## Calculated mean nearest-neighbour distances of crystals of space group P2_1

Below are the mean nearest-neighbour distances of 12 crystals of space group P2_1. The values are results of PET-OMAD-S calculations carried out with UPET. The mean atomic mass given in the table is obtained from the formula, not from the calculations.

| crystal | mean atomic mass (u) | mean nearest-neighbour distance (Å) |
|---|---|---|
| CdAgIrSn | 132.8 | 2.674 |
| Pt2Bi3P | 174.7 | 2.568 |
| GaInSeS | 73.9 | 2.475 |
| Re2SiGe | 118.3 | 2.427 |
| Pd2TeSe2S | 88.4 | 2.367 |
| CoNiSi2 | 43.4 | 2.315 |
| ZrHfO4 | 55.6 | 2.074 |
| Ga4AsPN2 | 51.6 | 2.071 |
| ZrTiO4 | 33.8 | 1.979 |
| Cd2SiGeN4 | 47.7 | 1.898 |
| Pt2AsN3 | 84.5 | 1.750 |
| SnSiO4 | 35.1 | 1.735 |

Crystals with a higher mean atomic mass mostly also have a larger mean nearest-neighbour distance. Pt2AsN3 has a higher mean atomic mass than CoNiSi2 (84.5 u against 43.4 u), but its mean nearest-neighbour distance is smaller (1.750 Å against 2.315 Å). The largest mean nearest-neighbour distance in the table is that of CdAgIrSn, 2.674 Å, and the smallest is that of SnSiO4, 1.735 Å.